Table of volumes per atom for crystals that contain boron

Calculations with PBEsol, performed in GPAW, provide the volumes per atom of the 7 crystals that contain boron tabulated below. No calculation is involved in the mean atomic mass, which is fixed by the chemical formula.

```json
[
  {"crystal": "AlB2N3", "structure": "Cm", "mean atomic mass (u)": 15.1, "volume per atom (Å³)": 8.65},
  {"crystal": "ZrB12", "structure": "Fm-3m", "mean atomic mass (u)": 17.0, "volume per atom (Å³)": 7.68},
  {"crystal": "ZrAlB4", "structure": "Pmmm", "mean atomic mass (u)": 26.9, "volume per atom (Å³)": 9.27},
  {"crystal": "MgHf2B6", "structure": "R-3m", "mean atomic mass (u)": 49.6, "volume per atom (Å³)": 9.73},
  {"crystal": "Ga3InB", "structure": "Pm-3m", "mean atomic mass (u)": 67.0, "volume per atom (Å³)": 17.70},
  {"crystal": "GaIn2BAs4", "structure": "I-4", "mean atomic mass (u)": 76.2, "volume per atom (Å³)": 22.36},
  {"crystal": "Co2W2BP", "structure": "Pmn2_1", "mean atomic mass (u)": 87.9, "volume per atom (Å³)": 11.00}
]
```

The crystals GaIn2BAs4 and ZrB12 mark the two ends of the range in volume per atom, with 22.36 Å³ and 7.68 Å³, respectively. The mean atomic mass and the volume per atom show a broad tendency to go together. Crystals with a higher mean atomic mass mostly also have a larger volume per atom. Against this tendency, ZrB12 has a higher mean atomic mass than AlB2N3 (17.0 u and 15.1 u) but a smaller volume per atom (7.68 Å³ and 8.65 Å³).